## Crystals that contain gallium: formation energy and minimum direct gap

The table lists formation energy and minimum direct gap for 9 crystals that contain gallium. All values were calculated at the PBE+D3(BJ) level with SIESTA 5.4.2.

```
crystal	structure	formation energy (eV/atom)	minimum direct gap (eV)
LiGaF4	R-3m	-2.817	4.6
AlGaO3	R-3c	-2.424	2.8
Al2GaInO6	Cm	-2.258	2.2
GaInS2	P-6m2	-0.683	1.1
GaTe	C2/m	-0.321	0.9
GaInSeS	P-6m2	-0.590	0.5
Ga4In4As3P5	Cm	-0.247	0.5
GaInSe2	P-6m2	-0.527	0.5
GaInTe2	P-6m2	-0.286	0.4
```

Of all entries, LiGaF4 has the largest minimum direct gap, at 4.6 eV, and GaInTe2 the smallest, at 0.4 eV. The data show a general tendency for minimum direct gap to fall as formation energy rises.

One exception: formation energy is -0.321 eV/atom for GaTe and -0.590 eV/atom for GaInSeS, while minimum direct gap is 0.9 eV for GaTe and 0.5 eV for GaInSeS, so the minimum direct gap of GaTe is larger despite its higher formation energy. For the 6 entries that contain indium, the mean minimum direct gap is 0.9 eV. It is 2.8 eV for all other entries. For GaInS2 1.1 eV, GaInSe2 0.5 eV, GaInTe2 0.4 eV, where only one element changes down its group, each step lowers minimum direct gap.